# Bulk modulus, Young's modulus, density and mean nearest-neighbour distance of crystals of space group Pmm2

For 12 crystals of space group Pmm2 I calculated the bulk modulus, Young's modulus, density and mean nearest-neighbour distance with PET-OMat-S, using UPET 0.3.1. The results are in the table below. Calculations of this kind don't show whether all of these crystals can be made. Some of them exist only on paper.

```
crystal       bulk modulus (GPa)  Young's modulus (GPa)  density (g/cm³)  mean nearest-neighbour distance (Å)
TaNbIrRu5                  262.0                    328           13.565                                2.754
CoRh2Ir                    220.6                    288           13.970                                2.648
Li3Al2Pd3                   90.8                     79            5.688                                2.646
Nb4Zn3Ga6Si3               124.1                    181            7.150                                2.641
GaCu6Sb                    104.9                     96            8.681                                2.600
GaInSbP                     49.9                     69            4.972                                2.559
FeNi2Pd                    136.8                    202            9.467                                2.532
Fe2CoCu3Pt2                170.8                    171           12.125                                2.519
Si2GeSn                     61.5                     98            4.160                                2.473
CoNiIrRuSi8                159.8                     87            6.168                                2.366
WMoN2                      353.8                    355           12.450                                2.185
Si5Ge2PbC4                 123.3                    178            5.035                                2.074
```

Sorting by bulk modulus puts the crystals roughly, but not exactly, in order of rising density. One case against the trend: for CoNiIrRuSi8 the bulk modulus is 159.8 GPa and the density is 6.168 g/cm³, for GaCu6Sb the bulk modulus is 104.9 GPa and the density is 8.681 g/cm³. The higher bulk modulus here comes with the lower density. Bulk modulus ranges from 49.9 GPa for GaInSbP up to 353.8 GPa for WMoN2.